Computed net spin moment per atom, degree of spin polarisation near the Fermi level, density of states near the Fermi level and volume per atom in crystals of space group Fm-3m

All net spin moment per atom, degree of spin polarisation near the Fermi level, density of states near the Fermi level and volume per atom values in the following table come from r2SCAN calculations in VASP. The table covers 12 crystals of space group Fm-3m.

| crystal | net moment per atom (μB) | degree of spin polarisation (%) | DOS within 0.2 eV of the Fermi level (states/eV per atom) | volume per atom (Å³) |
|---|---|---|---|---|
| Cs2NaVCl6 | 0.2 | 100.00 | 0.77 | 27.6 |
| Sr2FeWSe6 | 0.4 | 64.34 | 0.50 | 25.0 |
| FeAu7 | 0.4 | 65.12 | 0.85 | 17.1 |
| FeAg3 | 0.8 | 60.39 | 0.71 | 16.3 |
| ZrCoF6 | 0.4 | 100.00 | 0.96 | 16.3 |
| FeW3 | 0.5 | 22.13 | 0.55 | 15.0 |
| Ba2NbRuO6 | 0.1 | 99.90 | 0.32 | 13.5 |
| Ba2CoMoO6 | 0.3 | 100.00 | 0.47 | 13.1 |
| NbFe3 | 1.5 | 20.47 | 0.65 | 13.0 |
| CoWPb2O6 | 0.3 | 100.00 | 0.47 | 12.6 |
| CoCu3 | 0.5 | 33.56 | 0.44 | 11.6 |
| Sr2CrGeO6 | 0.2 | 100.00 | 0.37 | 11.2 |

A larger volume per atom tends to come with a higher density of states near the Fermi level here, although the pattern is not strict. Not every pair fits. The density of states near the Fermi level of Ba2NbRuO6 is lower than that of CoWPb2O6 (0.32 states/eV per atom against 0.47 states/eV per atom), although the volume per atom of Ba2NbRuO6 is larger (13.5 Å³ against 12.6 Å³). No crystal in the table has a density of states near the Fermi level above that of ZrCoF6 (0.96 states/eV per atom) or below that of Ba2NbRuO6 (0.32 states/eV per atom). Averaged over the 4 crystals that contain oxygen, the density of states near the Fermi level is 0.41 states/eV per atom, against 0.68 states/eV per atom for the rest.